We calculate the net spin moment per atom and band gap of 6 crystals of space group C2/m with HSEsol, using the unnamed plane-wave code, and collect the results in the table below. The structures come from an earlier relaxation with rVV10, not with the method used here. Unlike the other columns, the mean atomic mass comes from the chemical formula, not from a calculation.

```
crystal,mean atomic mass (u),net moment per atom (μB),band gap (eV)
MoSn2Se6,89.7,0.2,0.00
VPtSe2S2,78.0,0.2,0.00
Zr2MoSe6,83.6,0.2,0.00
NiPS3,37.2,0.0,2.74
CoCl2,43.3,0.0,3.88
CdNiCl4,52.2,0.3,4.15
```

The 3 crystals that contain selenium have a mean band gap of 0.00 eV. The others average 3.59 eV. In general, a higher mean atomic mass goes with a smaller band gap in this table. CdNiCl4 does not fit this tendency: its mean atomic mass is higher than that of NiPS3 (52.2 u against 37.2 u), yet its band gap is larger, 4.15 eV against 2.74 eV.